This table gives calculated values of density, band gap and volume per atom for 8 crystals of space group Cmmm. The calculations were done with rSCAN in GPAW 26.7.0. Unlike the other columns, the mean atomic mass is simply worked out from the formula of each crystal.

```json
[
  {"crystal": "SiGeO4", "density (g/cm³)": 5.33, "band gap (eV)": 3.904, "mean atomic mass (u)": 27.45, "volume per atom (Å³)": 8.560},
  {"crystal": "GeSnO4", "density (g/cm³)": 6.66, "band gap (eV)": 1.862, "mean atomic mass (u)": 42.56, "volume per atom (Å³)": 10.603},
  {"crystal": "SnSiO4", "density (g/cm³)": 5.94, "band gap (eV)": 3.122, "mean atomic mass (u)": 35.13, "volume per atom (Å³)": 9.827},
  {"crystal": "TiMo", "density (g/cm³)": 7.57, "band gap (eV)": 0.000, "mean atomic mass (u)": 71.91, "volume per atom (Å³)": 15.768},
  {"crystal": "HfGeO4", "density (g/cm³)": 7.97, "band gap (eV)": 2.170, "mean atomic mass (u)": 52.52, "volume per atom (Å³)": 10.939},
  {"crystal": "TaGa", "density (g/cm³)": 12.69, "band gap (eV)": 0.000, "mean atomic mass (u)": 125.34, "volume per atom (Å³)": 16.396},
  {"crystal": "HfSnO4", "density (g/cm³)": 8.14, "band gap (eV)": 3.098, "mean atomic mass (u)": 60.20, "volume per atom (Å³)": 12.280},
  {"crystal": "Lu2CoRu5B4", "density (g/cm³)": 10.61, "band gap (eV)": 0.000, "mean atomic mass (u)": 79.79, "volume per atom (Å³)": 12.486}
]
```

Of the crystals in the table, TaGa has the largest volume per atom, at 16.396 Å³, and SiGeO4 has the smallest, at 8.560 Å³. The volume per atom and the mean atomic mass tend to rise together in this table, although not without exception. Compared with Lu2CoRu5B4, TiMo has the larger volume per atom (15.768 Å³ against 12.486 Å³), yet its mean atomic mass of 71.91 u is lower than the 79.79 u of Lu2CoRu5B4. If we pick out the 5 crystals that contain oxygen, their average volume per atom is 10.442 Å³. For the others, it is 14.883 Å³.